## Computed surface energy and work function for films with (001) faces

For 8 films with (001) faces, the surface energy and work function were computed with PBE using Quantum ESPRESSO, and the results are given in the table.

```json
[
  {"crystal": "CuS2(001)", "crystal structure": "Pa-3", "film": "5.8 Å", "surface energy (J/m²)": 0.188, "work function (eV)": 5.3},
  {"crystal": "Ta2Mo(001)", "crystal structure": "Fmmm", "film": "6.8 Å", "surface energy (J/m²)": 2.600, "work function (eV)": 4.7},
  {"crystal": "KMnS2(001)", "crystal structure": "C2/c", "film": "9.7 Å", "surface energy (J/m²)": 0.528, "work function (eV)": 4.5},
  {"crystal": "ScP(001)", "crystal structure": "rock salt", "film": "15.9 Å", "surface energy (J/m²)": 0.747, "work function (eV)": 4.4},
  {"crystal": "Co2SiGe(001)", "crystal structure": "P2_1", "film": "4.6 Å", "surface energy (J/m²)": 1.759, "work function (eV)": 4.6},
  {"crystal": "Al3Ru2(001)", "crystal structure": "I4/mmm", "film": "14.4 Å", "surface energy (J/m²)": 1.313, "work function (eV)": 3.3},
  {"crystal": "Mg2MnB6(001)", "crystal structure": "C2/m", "film": "18.6 Å", "surface energy (J/m²)": 1.736, "work function (eV)": 3.7},
  {"crystal": "Pd2Pt(001)", "crystal structure": "I4/mmm", "film": "5.9 Å", "surface energy (J/m²)": 1.583, "work function (eV)": 5.1}
]
```

At 2.600 J/m², Ta2Mo(001) has the highest surface energy in the table, and CuS2(001), at 0.188 J/m², has the lowest. For the crystals listed, the work function varies without any clear dependence on the surface energy.